I calculated the volume per atom and minimum direct gap of 8 crystals of two elements with LDA in Quantum ESPRESSO 7.5, and the table below lists the results. Mean atomic masses follow from the formulas alone.

| crystal | mean atomic mass (u) | volume per atom (Å³) | minimum direct gap (eV) |
|---|---|---|---|
| Al2O3 (C2/m) | 20 | 9.218 | 5.059 |
| Si3N4 (I-43d) | 20 | 9.431 | 4.184 |
| SiS2 (Cc) | 31 | 21.949 | 2.577 |
| MgSe (zinc blende) | 52 | 25.308 | 2.544 |
| PbI2 (Pnma) | 154 | 35.104 | 2.318 |
| Ga2S3 (Imm2) | 47 | 20.335 | 1.483 |
| RuSi (P2_13) | 65 | 12.679 | 0.333 |
| FeS2 (Pa-3) | 40 | 12.311 | 0.294 |

The volume per atom and the mean atomic mass tend to rise together in this table, although a few rows break the pattern. One exception is SiS2: its volume per atom is larger than that of RuSi (21.949 Å³ against 12.679 Å³), yet its mean atomic mass is lower (31 u against 65 u). The volume per atom runs from 9.218 Å³ for Al2O3 up to 35.104 Å³ for PbI2. Keep in mind that LDA volumes are usually somewhat smaller than measured, so the densities are somewhat too high.